Listed are 15 crystals of space group I4mm with their elastic constant C12, Young's modulus and elastic constant C13, as calculated with MACE-MPA-0 in MACE 0.3.16.

```
crystal     C12 (GPa)  Young's modulus (GPa)  C13 (GPa)
BaGaNi2Si           7                  44.22       40.0
BaSr3Sb2O          22                  61.32       20.7
InNiCu            113                  78.33      106.5
BaSrNbO4           41                  84.05       63.7
Ti2Cu3RuW2        116                  99.59      164.6
BaFe2SbP           49                 112.82       84.0
Ba3TaRhO7          74                 122.04       73.2
EuGaRu2As          68                 122.51       69.1
Sr3NbGaO7          73                 130.90       72.2
VCoNiSi6           94                 148.94      125.5
SrGdCuO4           57                 160.01      112.5
Ba3ZrHfO7          65                 166.21       73.0
FeCoPt             77                 218.13      168.2
CaLaAlO4           88                 222.71      124.2
Zr2Ta3C2N3        282                 298.66      171.4
```

The highest Young's modulus is found for Zr2Ta3C2N3 and the lowest Young's modulus for BaGaNi2Si, at 298.66 GPa and 44.22 GPa. In most cases, the Young's modulus increases as the elastic constant C13 does. An exception: the elastic constant C13 of Ti2Cu3RuW2 is higher than that of Ba3ZrHfO7 (164.6 GPa against 73.0 GPa), whereas its Young's modulus is lower (99.59 GPa against 166.21 GPa). A further deviation concerns InNiCu and EuGaRu2As. Although InNiCu has the higher elastic constant C13 (106.5 GPa, compared with 69.1 GPa for EuGaRu2As), its Young's modulus is lower, at 78.33 GPa compared with 122.51 GPa for EuGaRu2As. The 6 crystals that contain barium have a mean Young's modulus of 98.44 GPa, the others one of 164.42 GPa.